**Calculated density of states near the Fermi level and volume per atom for crystals that contain rhenium**

Below you'll find 8 crystals that contain rhenium with their density of states near the Fermi level and volume per atom. These are calculated values. The method was PBE, run in CP2K. The volumes here are from PBE, which usually gives them slightly larger than measured. The densities will be slightly low.

| crystal | structure | DOS within 0.2 eV of the Fermi level (states/eV per atom) | volume per atom (Å³) |
|---|---|---|---|
| Re6GeSnC2 | P4/mmm | 1.0 | 13.9 |
| TaRe2Mo | P2/m | 0.8 | 15.8 |
| CrReSe6 | P4/m | 0.7 | 24.1 |
| TiTaRe2 | P2/m | 0.5 | 15.7 |
| Re3As2S3 | P-62m | 0.6 | 16.4 |
| InRe6GeC2 | P4/mmm | 0.9 | 13.9 |
| LaReBiSb | I4/mmm | 0.9 | 26.5 |
| ReWO6 | P4/mmm | 0.2 | 13.6 |

The volume per atom ranges from 13.6 Å³ for ReWO6 to 26.5 Å³ for LaReBiSb. In this set, the volume per atom doesn't follow the density of states near the Fermi level in any clear direction.